Density of states near the Fermi level and change in volume per atom for a set of point defects in crystals that contain germanium

For 12 point defects in crystals that contain germanium, the density of states near the Fermi level and change in volume per atom were calculated with PBEsol, using the unnamed plane-wave code, and are collected in the table that follows.

| crystal | crystal structure | defect | DOS within 0.4 eV of the Fermi level (states/eV per atom) | change in volume (%) |
|---|---|---|---|---|
| Ni3PtSi3Ge | Pm | 16.7% Pd | 0.294 | 2.9 |
| FeCo2Ge | Heusler | Si-doped, cell of 32 atoms | 1.120 | -0.7 |
| Ge3Sn2 | Cm | 5.56% Sb | 0.131 | 2.2 |
| Zr6Co4Si5Ge | Cm | 8.33% V | 0.745 | -1.5 |
| Fe2SiGe | P-6m2 | As-doped, cell of 36 atoms | 0.816 | 0.4 |
| Si3GeSn4 | R3m | B-doped, +1% biaxial strain in the (0001) plane, cell of 32 atoms | 0.175 | -0.6 |
| Ni2Ge | P6_3/mmc | Ga-doped, cell of 36 atoms | 0.572 | 0.0 |
| Pt4Si3Ge | Pm | Co-doped, cell of 32 atoms | 0.264 | -1.5 |
| PdPt3Si3Ge | Pm | Sb-doped, cell of 32 atoms | 0.276 | 2.3 |
| WSiGe | C2/m | As-doped, cell of 36 atoms | 0.211 | 0.2 |
| Ge3Sn | Fmm2 | Ga-doped, cell of 32 atoms | 0.130 | -1.5 |
| Cu2GeS3 | Imm2 | O-doped, cell of 30 atoms | 0.156 | -0.2 |

No clear tendency links the density of states near the Fermi level with the change in volume per atom in this set of crystals. The highest density of states near the Fermi level in the table belongs to Si-doped FeCo2Ge (1.120 states/eV per atom), the lowest to Ga-doped Ge3Sn (0.130 states/eV per atom).